For each of 11 point defects in crystals that contain carbon, we calculated the maximum gap near the Fermi level and distance to the site's neighbours with PBE, using VASP.

```
crystal,crystal structure,defect,max. gap near the Fermi level (eV),mean distance to neighbours (Å)
SiC,R-3m,"P-doped, cell of 28 atoms",0.3,1.8572
Si7SnC8,R3m,4.76% Ga,0.4,2.0203
Si4SnC5,R3m,6.67% N,0.8,1.9597
SiPbC2,P-4m2,"In-doped, cell of 32 atoms",0.8,2.2511
TiSi4C5,R3m,"N-doped, cell of 40 atoms",1.2,1.9473
Si3Sn2C5,P3m1,"B-doped, cell of 30 atoms",1.2,2.0191
GeC,zinc blende,"N-doped, cell of 32 atoms",1.3,2.0409
Si3C5,P-43m,"B-doped, cell of 32 atoms",1.4,1.7255
Al4C3,R-3m,"N-doped, cell of 28 atoms",1.4,2.0575
BC2N,P222_1,12.5% S,1.5,1.7999
LiC,Immm,"6.25% Mg, −1.5% biaxial strain in the (100) plane",3.1,2.1718
```

Knowing the distance to the site's neighbours of a crystal in this set tells us little about its maximum gap near the Fermi level. Of all the crystals in the table, In-doped SiPbC2 has the largest distance to the site's neighbours (2.2511 Å) and B-doped Si3C5 has the smallest distance to the site's neighbours (1.7255 Å).